### Crystals that contain titanium: volume per atom, formation energy and density of states near the Fermi level

I calculated the volume per atom, formation energy and density of states near the Fermi level of 12 crystals that contain titanium with r2SCAN, using VASP, and collected the results in the table below. The column with the mean atomic mass comes from the formulas, not from the calculations.

```
crystal	volume per atom (Å³)	formation energy (eV/atom)	DOS within 0.2 eV of the Fermi level (states/eV per atom)	mean atomic mass (u)
La2TiVO6 (Fm-3m)	12.1	-3.433	0.225	47.3
TiNbAlC (P-3m1)	14.2	-0.742	0.288	44.9
TiPdSi2 (P2_1/m)	15.0	-0.485	0.290	52.6
TiWSiGe (Pmm2)	15.1	-0.170	0.384	83.1
ZrTi2Mo2N5 (C2/m)	10.4	-1.308	0.432	44.9
TiNiGe2 (Pmn2_1)	14.7	-0.310	0.434	63.0
TiPdSi2 (Pmmm)	14.1	-0.472	0.454	52.6
TiTaAl3Co3 (R-3m)	13.3	-0.204	0.485	60.8
HfTiTa2Si4 (R3m)	17.3	-0.293	0.518	87.6
TiVCN (P4mm)	9.3	-1.199	0.552	31.2
TiW3 (Ama2)	16.2	0.068	0.843	149.8
TiMo (R-3m)	16.2	0.201	1.141	71.9
```

In this table HfTiTa2Si4 reaches the largest volume per atom, 17.3 Å³, while TiVCN has the smallest volume per atom, 9.3 Å³. As a rule, the volume per atom is larger where the mean atomic mass is higher, though not in every case.

This does not hold for TiTaAl3Co3 and TiNbAlC: TiTaAl3Co3 has the higher mean atomic mass of the two, 60.8 u against 44.9 u, and still the smaller volume per atom, 13.3 Å³ against 14.2 Å³. Averaged over the 4 crystals that contain silicon, the volume per atom is 15.4 Å³. For the rest it is 13.3 Å³.